Tabulated minimum direct gap, ionisation energy and electron affinity for films with (010) faces

The following table gives the calculated minimum direct gap, ionisation energy and electron affinity of 8 films with (010) faces. The calculations were carried out with PBE in CP2K. The structures used here had previously been relaxed with r2SCAN.

| crystal | crystal structure | film | minimum direct gap (eV) | ionisation energy (eV) | electron affinity (eV) |
|---|---|---|---|---|---|
| La3LuO6(010) | Cm | 7.7 Å | 2.8 | 4.0 | 1.199 |
| LuScAlN3(010) | Imm2 | 9.0 Å | 0.6 | 3.5 | 2.887 |
| ScAlIn2N4(010) | Cm | 3.4 Å | 1.8 | 4.7 | 2.978 |
| YNbO4(010) | Imm2 | 9.9 Å | 3.4 | 6.6 | 3.218 |
| YGaIn2N4(010) | Cm | 5.4 Å | 0.6 | 4.4 | 3.861 |
| Al3Ga3Sb2As4(010) | Cm | 12.5 Å | 0.8 | 4.7 | 4.067 |
| OsP2(010) | Pnnm | 5.9 Å | 0.4 | 5.1 | 4.889 |
| ZrGeO4(010) | Cmmm | 6.7 Å | 1.8 | 7.5 | 5.757 |

Among the crystals listed, ZrGeO4(010) has the highest ionisation energy, at 7.5 eV, whereas the lowest ionisation energy, 3.5 eV, belongs to LuScAlN3(010). The electron affinity and the ionisation energy are broadly related in the same sense, a larger electron affinity usually going with a higher ionisation energy. The tendency does not hold for Al3Ga3Sb2As4(010) and YNbO4(010). Here Al3Ga3Sb2As4(010) has the larger electron affinity (4.067 eV, against 3.218 eV for YNbO4(010)), but its ionisation energy, 4.7 eV, is lower than the 6.6 eV found for YNbO4(010).